## Calculated change in volume per atom, substitution energy and distance to the site's neighbours for carbon-doped crystals that contain nitrogen

The table below lists the change in volume per atom, substitution energy and distance to the site's neighbours of 10 carbon-doped crystals that contain nitrogen, all calculated with PBEsol in VASP.

| crystal | crystal structure | defect | change in volume (%) | substitution energy (eV) | mean distance to neighbours (Å) |
|---|---|---|---|---|---|
| GaAl3N4 | Pm | C-doped, cell of 32 atoms | 0.98 | 4.6 | 1.9585 |
| YGa4InN6 | P3m1 | C-doped, cell of 36 atoms | 0.38 | 3.3 | 2.0489 |
| YSc7N8 | P2/m | C-doped, cell of 32 atoms | 0.78 | 4.1 | 2.2698 |
| Sc2Al3InN6 | P31m | C-doped, cell of 36 atoms | 0.85 | 4.2 | 2.0848 |
| TiN | I4/mmm | C-doped, −0.75% biaxial strain in the (001) plane, cell of 32 atoms | 0.22 | 1.9 | 2.0814 |
| Sc3Al2N5 | C2/m | C-doped, cell of 30 atoms | 0.74 | 4.2 | 2.1650 |
| V2N | P-31m | C-doped, cell of 27 atoms | 0.37 | 1.6 | 1.9884 |
| HfTi3N2 | Amm2 | C-doped, cell of 24 atoms | 0.74 | 2.2 | 2.1191 |
| HfN | rock salt | C-doped, cell of 32 atoms | 0.49 | 1.4 | 2.2346 |
| GaAlN2 | P-4m2 | C-doped, cell of 32 atoms | 0.94 | 4.5 | 1.9499 |

The change in volume per atom is largest for C-doped GaAl3N4 (0.98 %) and smallest for C-doped TiN (0.22 %). As a rough guide, the crystals whose change in volume per atom is larger are mostly also the ones whose substitution energy is higher. The tendency does not hold for C-doped HfN and C-doped TiN. Although C-doped HfN has a larger change in volume per atom (0.49 % against 0.22 %), its substitution energy (1.4 eV) is lower than that of C-doped TiN (1.9 eV). If you separate out the 4 crystals that contain aluminium, their mean change in volume per atom is 0.88 %, compared with 0.50 % for the rest. These are neutral defects, with energies given for exchange of atoms with the pure elements.